Worked example: the density, formation energy and mean nearest-neighbour distance of crystals that contain germanium

For 13 crystals that contain germanium, the density, formation energy and mean nearest-neighbour distance were computed with PET-OMat-S. The program used was UPET. The table summarises the results.

```
crystal       structure  density (g/cm³)  formation energy (eV/atom)  mean nearest-neighbour distance (Å)
HfTi3Si2Ge2        Fmmm              6.7                     −0.4661                                 2.66
NaLiAu2Ge2         Imm2              8.0                     −0.3453                                 2.71
Ge2Sn4Te3Se3       P2/m              6.1                     −0.2764                                 3.00
ZnNi2Ge         Heusler              8.6                     −0.2318                                 2.52
GeSn3Te4          Pm-3m              6.2                     −0.2230                                 3.16
Cd2SiGeAs4          I-4              5.1                     −0.0945                                 2.48
Rb2PtGe2          P-3m1              3.9                     −0.0935                                 2.78
Fe7Ge4            P-6m2              8.0                     −0.0592                                 2.39
Si3Ge2             C2/m              3.5                      0.0140                                 2.39
SiGeSn             Imm2              4.6                      0.1034                                 2.51
VZn2Ge2            Imm2              6.3                      0.1195                                 2.47
Si6GeC               Cm              2.9                      0.1631                                 2.15
Si7GeSnC3            Cm              3.8                      0.2914                                 2.06
```

Broadly speaking, the formation energy decreases as the mean nearest-neighbour distance increases in this set, so that a larger mean nearest-neighbour distance generally means a lower formation energy. The tendency does not hold for every pair. Compare GeSn3Te4 and HfTi3Si2Ge2: GeSn3Te4 has the larger mean nearest-neighbour distance (3.16 Å against 2.66 Å), while its formation energy is higher (−0.2230 eV/atom against −0.4661 eV/atom).